### Maximum shift of a host atom and outward shift of the neighbours for point defects in crystals that contain cadmium

The table gives maximum shift of a host atom and outward shift of the neighbours for 14 point defects in crystals that contain cadmium, calculated with MACE-MPA-0 in MACE.

| crystal | crystal structure | defect | max. shift of a host atom (Å) | mean outward shift of neighbours (Å) |
|---|---|---|---|---|
| CdAl2O4 | spinel | Al-on-Cd antisite, cell of 28 atoms | 0.27 | −0.26 |
| ZnCdHgS3 | P3m1 | Hg vacancy (site 2 of 2), cell of 35 atoms | 0.32 | −0.22 |
| Zn5Cd2O7 | R3m | O vacancy (site 6 of 7), cell of 41 atoms | 0.53 | −0.17 |
| ZnCd5Se2S4 | Cm | Cd vacancy (site 2 of 5), cell of 23 atoms | 0.29 | −0.15 |
| Cd5Te2SeS2 | R3m | Se-on-Te antisite (site 1 of 2), cell of 30 atoms | 0.15 | −0.14 |
| Cd4SeS3 | P3m1 | Cd vacancy (site 3 of 4), cell of 31 atoms | 0.20 | −0.13 |
| Cd3SiO5 | P4/nmm | O vacancy (2-fold site), cell of 35 atoms | 0.59 | −0.03 |
| Zn3Cd3SeS5 | Cm | Zn vacancy (site 1 of 3), cell of 23 atoms | 0.41 | −0.01 |
| Cd4HgTe4Se | Imm2 | Hg-on-Cd antisite (next to 4 Te), cell of 30 atoms | 0.01 | 0.01 |
| SrCaCd4P4 | C2/m | Cd vacancy (site 1 of 2), cell of 29 atoms | 0.31 | 0.05 |
| MgZnCdO3 | Cm | Cd vacancy (site 1 of 2), cell of 35 atoms | 0.29 | 0.09 |
| CdPbTeSe | R3m | Te-on-Se antisite, cell of 28 atoms | 0.13 | 0.10 |
| Cd2Pb3Te2S3 | Cm | Pb-on-Cd antisite (next to 6 Te), cell of 30 atoms | 0.13 | 0.12 |
| MgZn2CdO4 | Pm | Mg vacancy, cell of 31 atoms | 0.79 | 0.40 |

The maximum shift of a host atom and the outward shift of the neighbours show no obvious connection here. The outward shift of the neighbours ranges from −0.26 Å for the Al-on-Cd antisite in CdAl2O4 to 0.40 Å for the Mg vacancy in MgZn2CdO4.